# Crystals with the bcc structure compared by volume per atom and density

The table below lists the volume per atom and density of 15 crystals with the bcc structure, calculated with WC in SIESTA 5.4.2.

```
crystal  volume per atom (Å³)  density (g/cm³)
Ni                       10.6            9.202
Fe                       11.0            8.420
Cr                       11.2            7.698
V                        13.1            6.455
Mo                       15.5           10.275
W                        15.8           19.293
Ti                       16.7            4.772
Ag                       17.0           10.529
Au                       17.1           19.145
Nb                       17.7            8.719
Li                       20.1            0.573
In                       26.3            7.244
Pb                       30.9           11.148
La                       35.4            6.515
Sr                       49.1            2.965
```

In this table, the density and the volume per atom show no clear relation to each other. Dividing the mean atomic mass by the volume per atom gives the density. In units of u and Å³ this ratio must be multiplied by 1.6605 to express the density in g/cm³.

The crystals V and La have nearly the same density, 6.455 g/cm³ and 6.515 g/cm³, yet their volume per atom differs clearly, at 13.1 Å³ for V and 35.4 Å³ for La. Of the crystals in the table, Sr has the largest volume per atom, 49.1 Å³, and Ni the smallest, 10.6 Å³.